The table lists the Poisson's ratio and minimum optical phonon frequency of 8 crystals of space group P-3m1 that contain nitrogen, all calculated with SevenNet-l3i5 in SevenNet.

```
crystal	Poisson's ratio	min. optical phonon at Γ (cm⁻¹)
HfMo2N3	0.37	48
ZrWMo2N4	0.39	61
Hf2CrN3	0.34	66
ZrWN2	0.35	76
ZrMoN2	0.38	83
Hf2TaC2N	0.28	84
HfTi2CN2	0.24	117
ZrCrN2	0.31	135
```

As a rule, the crystals with the higher Poisson's ratio show the lower minimum optical phonon frequency. Compare ZrMoN2 with Hf2CrN3: the Poisson's ratio of ZrMoN2, 0.38, exceeds that of Hf2CrN3, 0.34, yet the minimum optical phonon frequency of ZrMoN2, 83 cm⁻¹, is higher than the 66 cm⁻¹ of Hf2CrN3.

HfTi2CN2 has the lowest Poisson's ratio of the set and ZrWMo2N4 the highest, with 0.24 and 0.39. Averaged over the 3 crystals that contain molybdenum, the Poisson's ratio comes to 0.38, compared with 0.30 for the rest.